Calculations with PBEsol in VASP 6.6.1 provided the minimum direct gap, effective electron mass and effective hole mass of 10 crystals of three elements, which are presented in the following table. Prior to these calculations, all structures were relaxed with PBE. The mean atomic mass given in the table is not a calculated quantity. It follows directly from the chemical formula.

```
crystal               minimum direct gap (eV)  electron mass (mₑ)  hole mass (mₑ)  mean atomic mass (u)
AlInS3 (R3c)                            1.448                 0.1             0.7                    48
MgZnO2 (P3m1)                           1.310                 0.3             0.9                    30
ZrHfS4 (Pmmn)                           0.705                 0.5             0.4                    66
Rb2WO4 (spinel)                         4.440                 0.6             3.2                    60
Si3Ge2O10 (C2)                          4.393                 0.7             2.3                    26
Ti2Sn3O10 (P4_2/mnm)                    1.599                 0.9             1.6                    41
LuVO4 (I4_1/amd)                        2.834                 1.1             5.8                    48
TiSiO4 (Pmn2_1)                         1.599                 1.2             1.7                    23
Ti3Si3N8 (P-6)                          2.045                 1.2             1.7                    24
LiAuO (Fddd)                            0.706                 1.3             0.3                    73
```

No clear relation between mean atomic mass and effective electron mass is apparent in this table.